The table lists change in volume per atom and distance to the site's neighbours for 17 point defects in crystals that contain lithium. All values were calculated at the MACE-MPA-0 level with MACE.

```
crystal     crystal structure                                                             defect  change in volume (%)  mean distance to neighbours (Å)
LiBr                   I4/mmm  Se-doped, +2% biaxial strain in the (001) plane, cell of 32 atoms                   1.0                            2.562
Li2PNO6                   R32                                                             25% Pt                   3.4                            2.262
Li4HN                  I4_1/a                                         Si-doped, cell of 60 atoms                   5.5                            2.459
LiPt2             cubic Laves                                         Cd-doped, cell of 24 atoms                   0.8                            3.122
Li3BrCl2                 Immm                                         Se-doped, cell of 30 atoms                   2.1                            2.626
Li2CdAu               Heusler                                                             25% Hg                   2.5                            2.857
SrLiSn               P6_3/mmc                                                             25% In                   1.5                            2.983
SrLiSbS3               P2_1/c                                         Ni-doped, cell of 24 atoms                  -2.3                            2.329
Li8HfO6                   R-3                                                            16.7% N                   3.0                            2.119
LiGaSeS                Pmn2_1                                                           12.5% As                  -0.9                            2.523
LiPd2Sn               Heusler                                         Pt-doped, cell of 32 atoms                   0.0                            2.745
Li7NbO6                    R3                                         Zn-doped, cell of 28 atoms                   1.3                            2.110
LiMg7                   P-6m2                                                             25% Zr                   0.5                            3.158
SrLi2Nb2O7               Cmcm                                         Cl-doped, cell of 24 atoms                   6.7                            2.562
LiCo2O4                  P2/m                                                             25% Fe                   2.7                            1.943
LiFeAs                 P4/nmm                                         Cd-doped, cell of 24 atoms                   2.5                            2.846
Li2AlGaO4              C222_1                                                             25% Ti                   1.4                            1.853
```

In these crystals, distance to the site's neighbours and change in volume per atom do not appear to be related in any clear way. LiGaSeS with 12.5% As has a distance to the site's neighbours of 2.523 Å and Cl-doped SrLi2Nb2O7 one of 2.562 Å. Their change in volume per atom values, -0.9 % and 6.7 %, lie well apart.